Table of effective electron mass and minimum direct gap for crystals that contain sodium

The table below lists the calculated effective electron mass and minimum direct gap of 9 crystals that contain sodium, obtained with AM05 in Quantum ESPRESSO. These values were computed on structures relaxed beforehand with PBEsol. The mean atomic mass is not a calculated result: it follows directly from the formula.

\begin{tabular}{lrrrr}
\hline
crystal & structure & electron mass (mₑ) & minimum direct gap (eV) & mean atomic mass (u) \\
\hline
Na2CuBr3 & P-3m1 & 0.276 & 1.4 & 58 \\
NaLiTa2O6 & R3 & 2.408 & 4.6 & 49 \\
NaLaO2 & R-3m & 0.447 & 4.4 & 48 \\
NaLaMoO5 & P4/nmm & 6.654 & 3.1 & 42 \\
Na2TaNbO6 & R3 & 0.610 & 2.6 & 42 \\
KNaNb2O6 & Pmm2 & 0.464 & 2.1 & 34 \\
NaLi5As2 & P3m1 & 0.330 & 1.2 & 26 \\
NaScO2 & R-3m & 1.115 & 4.7 & 25 \\
NaLi5P2 & P3m1 & 0.346 & 1.6 & 15 \\
\hline
\end{tabular}

As a rule, though not without exceptions, a larger minimum direct gap goes together with a larger effective electron mass in this table. Compare NaLaO2 with Na2TaNbO6. With 4.4 eV against 2.6 eV, NaLaO2 has the larger minimum direct gap, and still its effective electron mass is smaller: 0.447 mₑ against 0.610 mₑ. At the top of the range stands NaLaMoO5, with an effective electron mass of 6.654 mₑ. At the bottom stands Na2CuBr3, with 0.276 mₑ. These calculations say nothing about whether each crystal can be made, and some are known only on paper.